Crystals that contain molybdenum: bulk modulus and elastic constant C33

For 12 crystals that contain molybdenum, the bulk modulus and elastic constant C33 were calculated with PET-OMat-S using UPET, and the results are given below.

| crystal | structure | bulk modulus (GPa) | C33 (GPa) |
|---|---|---|---|
| Ta2Nb3MoC6 | P3m1 | 300 | 476.0 |
| Ti2NbMoC4 | R3m | 280 | 471.9 |
| Co8NiMo | P3m1 | 189 | 348.2 |
| NbMoGe4 | P4/mmm | 139 | 288.7 |
| CoCuRhMo | I-4m2 | 221 | 282.9 |
| Pt2RuMo3Si3 | P3m1 | 192 | 280.6 |
| Hf3Ga3Mo2 | P6_3/mcm | 142 | 279.4 |
| NiMo | P4/mmm | 229 | 275.1 |
| NbRu2Mo | P4mm | 216 | 268.2 |
| La2MoO6 | P-31m | 142 | 172.7 |
| LaMo2B2 | I4/mmm | 98 | 154.1 |
| CsMo2BiO8 | P-3m1 | 21 | 21.1 |

The bulk modulus and the elastic constant C33 tend to rise together: a higher bulk modulus usually goes with a higher elastic constant C33. An exception is NbRu2Mo, whose bulk modulus of 216 GPa is higher than that of NbMoGe4 (139 GPa), while its elastic constant C33, 268.2 GPa, is lower than that of NbMoGe4, 288.7 GPa.